Calculated minimum direct gaps of crystals of two elements

Using VASP 6.6.1 with r2SCAN0, the minimum direct gaps were calculated for 12 crystals of two elements, and the results are collected below. Prior to these calculations, all structures were relaxed using HSE06. Unlike the other columns, the mean atomic mass is determined by the formula alone.

<table>
<tr><th>crystal</th><th>mean atomic mass (u)</th><th>minimum direct gap (eV)</th></tr>
<tr><td>SnO2 (I-42d)</td><td>50.2</td><td>5.21</td></tr>
<tr><td>SiO2 (I-42d)</td><td>20.0</td><td>8.66</td></tr>
<tr><td>Ta2O5 (C2/c)</td><td>63.1</td><td>5.94</td></tr>
<tr><td>GeO2 (I-42d)</td><td>34.9</td><td>7.14</td></tr>
<tr><td>Ta2O5 (Pbam)</td><td>63.1</td><td>5.55</td></tr>
<tr><td>Mg2Si (antifluorite)</td><td>25.6</td><td>3.55</td></tr>
<tr><td>HgTe (P3_221)</td><td>164.1</td><td>2.25</td></tr>
<tr><td>HfO2 (P4_2/nmc)</td><td>70.2</td><td>7.57</td></tr>
<tr><td>SiC (R3m)</td><td>20.0</td><td>5.28</td></tr>
<tr><td>WO3 (ReO3 type)</td><td>58.0</td><td>3.81</td></tr>
<tr><td>In2O3 (R-3c)</td><td>55.5</td><td>3.88</td></tr>
<tr><td>Ta2O5 (Cmmm)</td><td>63.1</td><td>5.30</td></tr>
</table>

In terms of minimum direct gap, SiO2 (8.66 eV) and HgTe (2.25 eV) mark the two ends of the range. For these crystals, mean atomic mass and minimum direct gap vary largely independently of one another. The 9 crystals that contain oxygen have a mean minimum direct gap of 5.90 eV, compared with 3.69 eV for the rest.